This table collects calculated densities for 14 crystals of space group I-43m. The method throughout is PBE, and the program is VASP. The mean atomic mass listed here follows from the formula alone and is not an output of the calculations.

| crystal | density (g/cm³) | mean atomic mass (u) |
|---|---|---|
| BeH2 | 0.6 | 3.7 |
| Na | 1.0 | 23.0 |
| Si4O | 2.8 | 25.7 |
| Mg4S | 1.8 | 25.9 |
| Ti4H3 | 4.3 | 27.8 |
| ZnO | 4.4 | 40.7 |
| NiGe3O4 | 5.8 | 42.6 |
| Zn3Sb4O6F6 | 5.2 | 47.0 |
| BiO4 | 6.7 | 54.6 |
| Rb4O | 1.8 | 71.6 |
| In4O | 5.8 | 95.1 |
| Hf4C3 | 13.4 | 107.1 |
| WTe4 | 5.6 | 138.8 |
| Hf4C | 12.6 | 145.2 |

Of the crystals listed, Hf4C3 has the highest density, at 13.4 g/cm³, and BeH2 has the lowest density, at 0.6 g/cm³. Broadly, the mean atomic mass follows the density: a higher density mostly goes with a higher mean atomic mass.

ZnO and Rb4O show an exception. The density is higher for ZnO (4.4 g/cm³, against 1.8 g/cm³ for Rb4O), yet the mean atomic mass of ZnO is lower: 40.7 u against 71.6 u. Rb4O has heavier atoms than ZnO and is still less dense. The larger volume per atom of Rb4O, 65.1 Å³ compared with 15.5 Å³, accounts for this, since density is mean atomic mass divided by volume per atom.